The table below lists the mean nearest-neighbour distance and minimum direct gap of 12 crystals that contain tin, calculated with PBE+U in SIESTA 5.4.2.

```json
[
  {"crystal": "TiSi2SnO8", "structure": "Immm", "mean nearest-neighbour distance (Å)": 1.86, "minimum direct gap (eV)": 2.053},
  {"crystal": "Ba3Ti2SnO9", "structure": "P4/mmm", "mean nearest-neighbour distance (Å)": 2.19, "minimum direct gap (eV)": 1.980},
  {"crystal": "SrTi2SnO6", "structure": "P4mm", "mean nearest-neighbour distance (Å)": 2.10, "minimum direct gap (eV)": 2.211},
  {"crystal": "Ti2SnPb3O9", "structure": "Cmm2", "mean nearest-neighbour distance (Å)": 2.08, "minimum direct gap (eV)": 2.128},
  {"crystal": "TiSnPb2O6", "structure": "P4mm", "mean nearest-neighbour distance (Å)": 2.08, "minimum direct gap (eV)": 1.922},
  {"crystal": "ZrSn3O8", "structure": "P3m1", "mean nearest-neighbour distance (Å)": 1.95, "minimum direct gap (eV)": 1.598},
  {"crystal": "Ba2TiSnO6", "structure": "Amm2", "mean nearest-neighbour distance (Å)": 2.18, "minimum direct gap (eV)": 1.847},
  {"crystal": "Ti2SnO6", "structure": "C222", "mean nearest-neighbour distance (Å)": 1.85, "minimum direct gap (eV)": 3.277},
  {"crystal": "Ti2Ge3SnO9", "structure": "P4/mmm", "mean nearest-neighbour distance (Å)": 2.11, "minimum direct gap (eV)": 2.017},
  {"crystal": "Sr2HfSnO6", "structure": "I4/m", "mean nearest-neighbour distance (Å)": 2.19, "minimum direct gap (eV)": 3.622},
  {"crystal": "Ge2SnS2O4", "structure": "P1", "mean nearest-neighbour distance (Å)": 1.92, "minimum direct gap (eV)": 1.426},
  {"crystal": "BaSrSnPbO6", "structure": "P3m1", "mean nearest-neighbour distance (Å)": 2.24, "minimum direct gap (eV)": 1.424}
]
```

At 3.622 eV, the minimum direct gap of Sr2HfSnO6 is the largest listed, whereas that of BaSrSnPbO6, at 1.424 eV, is the smallest. Within this table there is no discernible connection between the minimum direct gap and the mean nearest-neighbour distance.